**Computed values: distance to the site's neighbours and substitution energy of point defects in crystals that contain sulfur**

In this example, the unnamed code and r2SCAN+D4 were used to calculate the distance to the site's neighbours and substitution energy for 15 point defects in crystals that contain sulfur, and the results are collected in the table below.

| crystal | crystal structure | defect | mean distance to neighbours (Å) | substitution energy (eV) |
|---|---|---|---|---|
| Bi2Te2S | R-3m | I-doped, cell of 35 atoms | 3.2491 | 0.102 |
| Zn7TeSe2S4 | R3m | Bi-doped, cell of 42 atoms | 2.8612 | 3.175 |
| In2S3 | R-3c | Te-doped, cell of 40 atoms | 2.8282 | 1.332 |
| SbS2 | – | Te-doped, sheet, cell of 30 atoms | 2.7652 | 0.689 |
| LiAuS | Fddd | Cd-doped, cell of 24 atoms | 2.7602 | 2.809 |
| Ag3AsS4 | Pmn2_1 | Te-doped, cell of 32 atoms | 2.7178 | 0.651 |
| CuInS2 | I-42d | Se-doped, cell of 32 atoms | 2.6835 | 2.440 |
| Zn3Cd2Se4S | R3m | In-doped, cell of 40 atoms | 2.6014 | 1.242 |
| In2SeS2 | I4_1md | P-doped, cell of 40 atoms | 2.5261 | 2.360 |
| SiS2 | I-42d | In-doped, cell of 48 atoms | 2.4469 | 1.894 |
| Ga2S3 | Cc | As-doped, cell of 40 atoms | 2.4173 | 2.125 |
| Ag3SO4F | P-43m | Na-doped, cell of 36 atoms | 2.3732 | −3.465 |
| Zn2In2S5 | R3m | Se-doped, cell of 36 atoms | 2.3346 | 0.420 |
| Ga3InSe3S | P3m1 | P-doped, cell of 32 atoms | 2.3171 | 1.591 |
| Ga3InSeS3 | P3m1 | P-doped, cell of 32 atoms | 2.2980 | 1.682 |

A quick scan shows that the distance to the site's neighbours ranges from 2.2980 Å for P-doped Ga3InSeS3 up to 3.2491 Å for I-doped Bi2Te2S. Comparing distance to the site's neighbours and substitution energy in this table, no clear relation between the two appears. On average, the distance to the site's neighbours is 2.3441 Å for the 3 crystals that contain gallium and 2.6789 Å for the remaining ones. Here every defect is neutral, and the energies assume that atoms are exchanged with the pure elements.